Below are 10 crystals that contain arsenic. Their volume per atom, Poisson's ratio and Young's modulus come from calculations with PET-OMat-S, run in UPET 0.3.1.

\begin{tabular}{lrrr}
\hline
crystal & volume per atom (Å³) & Poisson's ratio & Young's modulus (GPa) \\
\hline
Cs3SbAsCl9 (P3m1) & 34.5 & 0.27 & 13.6 \\
CsLu2AsC (P4mm) & 32.8 & 0.29 & 37.4 \\
Al3SbAs2 (I-4m2) & 25.7 & 0.26 & 86.5 \\
Al2Ga2SbAs3 (R3m) & 25.2 & 0.24 & 87.3 \\
CuGeAsSe (R3m) & 22.6 & 0.31 & 70.5 \\
GeSnAsP (Cm) & 22.0 & 0.27 & 71.1 \\
AlInBAs3 (Cm) & 21.6 & 0.25 & 104.8 \\
Al2SbAs (P4/mmm) & 21.4 & 0.36 & 51.4 \\
B2SbAs (P-4m2) & 16.2 & 0.16 & 216.7 \\
Li2TaAsO6 (R-3) & 9.9 & 0.22 & 273.6 \\
\hline
\end{tabular}

The Poisson's ratio and the Young's modulus tend to move in opposite directions. A crystal with a higher Poisson's ratio usually has a lower Young's modulus. Not every pair fits. Compare CuGeAsSe (Poisson's ratio 0.31, Young's modulus 70.5 GPa) with Cs3SbAsCl9 (Poisson's ratio 0.27, Young's modulus 13.6 GPa). The Poisson's ratio is higher for CuGeAsSe, and yet the Young's modulus is higher. Al2SbAs has the highest Poisson's ratio in the table, 0.36. At the other end, B2SbAs has the lowest Poisson's ratio, 0.16.